# Crystals that contain gallium compared by degree of spin polarisation near the Fermi level and density of states near the Fermi level

In this section we look at 6 crystals that contain gallium, whose degree of spin polarisation near the Fermi level and density of states near the Fermi level were calculated with LDA in SIESTA and are given in the table below. All crystal structures had first been relaxed with PBE, and the calculations were then carried out on those structures. Only the mean atomic mass stands apart from the calculated values, because it is determined by the formula.

| crystal | mean atomic mass (u) | degree of spin polarisation (%) | DOS within 0.2 eV of the Fermi level (states/eV per atom) |
|---|---|---|---|
| GaFe2Ag4Si (R-3m) | 80.1 | 77 | 1.2 |
| V2GaAg4Si (R-3m) | 78.9 | 68 | 1.0 |
| Mn2GaSi (Pmn2_1) | 51.9 | 32 | 0.9 |
| Mn3GaN (Pm-3m) | 49.7 | 25 | 0.7 |
| Mn2AlGa2 (Cmmm) | 55.3 | 29 | 0.7 |
| Mn2GaAg4Si (R-3m) | 79.9 | 14 | 0.3 |

The degree of spin polarisation near the Fermi level is highest for GaFe2Ag4Si, where it reaches 77 %, and lowest for Mn2GaAg4Si, where it comes to 14 %. The table suggests that the density of states near the Fermi level generally follows the degree of spin polarisation near the Fermi level: crystals whose degree of spin polarisation near the Fermi level is higher mostly have a density of states near the Fermi level that is higher too. Splitting the table into the 3 crystals that contain silver and those that do not, we find mean values of the degree of spin polarisation near the Fermi level of 53 % and 29 % respectively.